### Calculated minimum optical phonon frequency and Young's modulus for crystals of space group P6_3/mmc

Here we look at 6 crystals of space group P6_3/mmc. Their minimum optical phonon frequency and Young's modulus were calculated with rev-vdW-DF2, using VASP, and are given in the table.

```
crystal  min. optical phonon at Γ (cm⁻¹)  Young's modulus (GPa)
GaP                              -128.60                     41
HfTe2                              17.33                     39
WTe2                               22.70                     78
MoSe2                              25.70                     85
WS2                                26.34                    105
MoS2                               33.07                     99
```

Looking at the minimum optical phonon frequency, the two ends are MoS2 (33.07 cm⁻¹) and GaP (-128.60 cm⁻¹). Crystals with a higher minimum optical phonon frequency mostly also have a higher Young's modulus. HfTe2 and GaP depart from this pattern. The minimum optical phonon frequency is higher for HfTe2 (17.33 cm⁻¹) than for GaP (-128.60 cm⁻¹), yet the Young's modulus of HfTe2, at 39 GPa, is lower than the 41 GPa found for GaP. If a frequency in the phonon table is below zero, it should be read as imaginary. This means the structure in this form is not stable.